## Table of net spin moments per atom, crystals of space group P4/mmm

Calculated net spin moments per atom for 12 crystals of space group P4/mmm follow. Method: PBE, program: PySCF. These calculations start from structures relaxed with PBEsol. The mean atomic mass column comes from the chemical formula, not from the calculations.

```
crystal,mean atomic mass (u),net moment per atom (μB)
Eu2TeSe,127.62,3.50
LaNdS2,86.82,0.90
Sr2VBiO6,53.12,0.09
FeNi,57.27,1.64
Sr2VSbO6,44.39,0.15
SrFeSiO2,40.71,0.51
Eu2TeS,115.90,3.50
Eu2SeS,103.74,3.50
Eu4Te2SeS,121.76,3.50
ScNi4N5,34.98,0.04
SrFeCO2,37.49,0.34
La2AlRuO6,50.19,0.04
```

For the 4 crystals that contain europium, the mean net spin moment per atom comes to 3.50 μB. The other crystals give 0.46 μB. A higher mean atomic mass generally goes with a larger net spin moment per atom, though not in every case. The tendency does not hold for Sr2VBiO6 and SrFeSiO2. Despite a higher mean atomic mass (53.12 u against 40.71 u), Sr2VBiO6 has a smaller net spin moment per atom, 0.09 μB against 0.51 μB.